## Computed band gaps of crystals of space group Imm2

The following band gaps of 11 crystals of space group Imm2 were calculated with VASP at the G0W0@PBE level. All crystal structures are those relaxed with PBEsol before the present runs. The formula alone fixes the mean atomic mass, so this column is not a computed result.

| crystal | mean atomic mass (u) | band gap (eV) |
|---|---|---|
| Ga3Sb2P | 81 | 0.8 |
| In3AsP2 | 80 | 0.8 |
| Si2Ge3Sn | 65 | 0.7 |
| Al3As2P | 44 | 2.0 |
| Si2Ge | 43 | 1.0 |
| AgNO2 | 38 | 3.1 |
| LaScAl2O6 | 33 | 6.0 |
| KNO2 | 21 | 6.8 |
| B3P2N | 18 | 1.5 |
| NaNO2 | 17 | 6.6 |
| LiNO2 | 13 | 5.5 |

The band gaps span 0.7 eV (Si2Ge3Sn) to 6.8 eV (KNO2). As a rule, though not strictly, the mean atomic mass falls as the band gap rises in this table. KNO2 and LiNO2 go against this tendency: KNO2 has the larger band gap (6.8 eV against 5.5 eV), yet its mean atomic mass is higher (21 u against 13 u). AgNO2 and B3P2N likewise break the trend. The band gap of AgNO2 is larger, at 3.1 eV compared with 1.5 eV, whereas its mean atomic mass is higher: 38 u against 18 u for B3P2N. For the 5 crystals that contain oxygen, the mean band gap comes to 5.6 eV, while the other crystals give 1.1 eV. Going down the group in LiNO2 5.5 eV, NaNO2 6.6 eV, KNO2 6.8 eV, the band gap grows at every step.